**Crystals that contain phosphorus: maximum zone-centre phonon frequency without LO shift, Debye temperature, elastic constant C13 and estimated Vickers hardness**

We calculated the maximum zone-centre phonon frequency without LO shift, Debye temperature, elastic constant C13 and estimated Vickers hardness of 13 crystals that contain phosphorus with PET-MAD-S 1.6, using UPET 0.3.1, and the results are listed below.

| crystal | max. phonon at Γ, no LO shift (cm⁻¹) | elastic Debye temperature (K) | C13 (GPa) | estimated Vickers hardness (GPa) |
|---|---|---|---|---|
| B2PN (P-4m2) | 932 | 1222.32 | 141 | 28.1 |
| Al5GaP2N4 (P3m1) | 759 | 659.99 | 100 | 11.3 |
| AlB6P7 (R3m) | 791 | 900.29 | 62 | 17.8 |
| AlGa2P3 (I-4m2) | 442 | 448.20 | 57 | 7.3 |
| Al2GaP2N (P3m1) | 599 | 540.75 | 55 | 8.7 |
| Al3B2As2P3 (R3m) | 730 | 560.29 | 43 | 9.6 |
| Al2GaIn2P5 (R3m) | 453 | 378.64 | 38 | 5.9 |
| InBSbP (R3m) | 687 | 355.51 | 36 | 7.2 |
| Al7As6P (R3m) | 441 | 397.39 | 34 | 6.1 |
| Al3Ga3AsP5 (P3m1) | 470 | 444.58 | 33 | 7.1 |
| BP (wurtzite) | 808 | 1051.78 | 31 | 23.9 |
| AlGa2Sb2P (P3m1) | 349 | 293.61 | 29 | 4.9 |
| Ga3In2Sb4P (R3m) | 340 | 232.49 | 28 | 3.8 |

- If you compare pairs of crystals, the one with the higher maximum zone-centre phonon frequency without LO shift mostly also has the higher estimated Vickers hardness.
- Compare Al3Ga3AsP5 with AlGa2P3: Al3Ga3AsP5 has a higher maximum zone-centre phonon frequency without LO shift (470 cm⁻¹ versus 442 cm⁻¹), and still its estimated Vickers hardness of 7.1 GPa is lower than the 7.3 GPa of AlGa2P3.
- Among these crystals, B2PN has the highest maximum zone-centre phonon frequency without LO shift (932 cm⁻¹) and Ga3In2Sb4P the lowest (340 cm⁻¹).